The table below lists the band gaps of 17 crystals that contain potassium, calculated at the HSEsol level with VASP 6.6.1. The crystal structures were relaxed beforehand with r2SCAN. Mean atomic mass is included for reference. It is set by the formula and is not a calculated quantity.

| crystal | band gap (eV) | mean atomic mass (u) |
|---|---|---|
| KMgF3 (cubic perovskite) | 9.496 | 24.08 |
| K2TiF6 (P-3m1) | 7.092 | 26.67 |
| K2S (antifluorite) | 3.230 | 36.75 |
| Rb2KScF6 (Fm-3m) | 8.579 | 36.90 |
| K2TiCl6 (P2_1/c) | 3.500 | 37.64 |
| KCdF3 (cubic perovskite) | 4.940 | 41.70 |
| KYSn2O6 (Amm2) | 3.062 | 46.14 |
| K2TeCl6 (P2_1/c) | 3.617 | 46.50 |
| K2PdCl4 (P4/mmm) | 3.079 | 46.63 |
| K2CuSbCl6 (Fm-3m) | 1.554 | 47.62 |
| K2AgSbCl6 (Fm-3m) | 2.048 | 52.05 |
| KScHf2O6 (Amm2) | 5.094 | 53.70 |
| K2PtCl4 (P4/mmm) | 3.263 | 59.30 |
| KPb2BiO6 (I-42m) | 1.677 | 75.85 |
| KSnAs (P6_3mc) | 0.795 | 77.58 |
| KHgAs (P6_3/mmc) | 0.000 | 104.87 |
| CsKGe2I6 (R3m) | 1.445 | 107.87 |

Broadly, band gap and mean atomic mass move in opposite directions: where the band gap is larger, the mean atomic mass is usually lower. KScHf2O6 and K2S are an exception: the band gap of KScHf2O6 is larger (5.094 eV against 3.230 eV), but its mean atomic mass of 53.70 u is higher than that of K2S (36.75 u). The band gap ranges from 0.000 eV for KHgAs to 9.496 eV for KMgF3.